We used VASP 6.6.1 with HSEsol to calculate the band gaps of 8 crystals that contain tantalum, and the table summarizes what came out. The geometries used here come from earlier relaxations with r2SCAN. The mean atomic mass listed in the table is taken from the formula rather than from the calculations.

| crystal | structure | band gap (eV) | mean atomic mass (u) |
|---|---|---|---|
| Ba2YTaO6 | Fm-3m | 4.86 | 64 |
| TaCu3S4 | P-43m | 2.96 | 62 |
| TaNb2VO10 | Pm | 2.87 | 41 |
| Ta2NbVO10 | Pm | 2.76 | 48 |
| TaAsP | C2/m | 0.00 | 96 |
| TaPt | P4/mmm | 0.00 | 188 |
| TaNbN2 | Pmm2 | 0.00 | 75 |
| TaPd | P4/mmm | 0.00 | 144 |

The mean band gap is 3.50 eV among the 3 crystals that contain oxygen and 0.59 eV among those that do not. The band gap and the mean atomic mass broadly move in opposite directions: a larger band gap usually comes with a lower mean atomic mass. A counterexample is Ba2YTaO6, whose band gap (4.86 eV) is larger than that of TaNb2VO10 (2.87 eV) but whose mean atomic mass (64 u) is higher than the value for TaNb2VO10 (41 u).